For 11 crystals of space group Pm, we calculated the minimum direct gaps with LDA, using CP2K 2026.2. The results are collected in the table below. The crystal structures had been relaxed with PBEsol before these calculations. Only the mean atomic mass is not a computed quantity here, as it is determined by the formula.

```
crystal	minimum direct gap (eV)	mean atomic mass (u)
Al3Ga3In2N8	1.171	39.5
Al6GaInN8	2.567	28.7
ScAlGa2N4	2.810	33.4
CrAg6GeS8	0.536	64.3
AlGa6InN8	1.494	42.0
Cd6Te3Se2S	0.265	103.9
Zn3CdO4	0.225	46.6
Si2Ge3SnN8	2.397	36.1
Al3InP4	1.674	40.0
Si7Ge9	0.265	53.1
YScAl4N6	1.165	27.2
```

- The minimum direct gap ranges from 0.225 eV for Zn3CdO4 to 2.810 eV for ScAlGa2N4.
- As a rule, though not without exceptions, the crystals with the higher mean atomic masses show the smaller minimum direct gaps.
- Si2Ge3SnN8 runs against this trend. Its mean atomic mass is higher than that of YScAl4N6 (36.1 u against 27.2 u), yet its minimum direct gap is larger (2.397 eV against 1.165 eV).
- Taking only the 6 crystals that contain nitrogen, the mean minimum direct gap comes to 1.934 eV. Over all other entries it is 0.593 eV.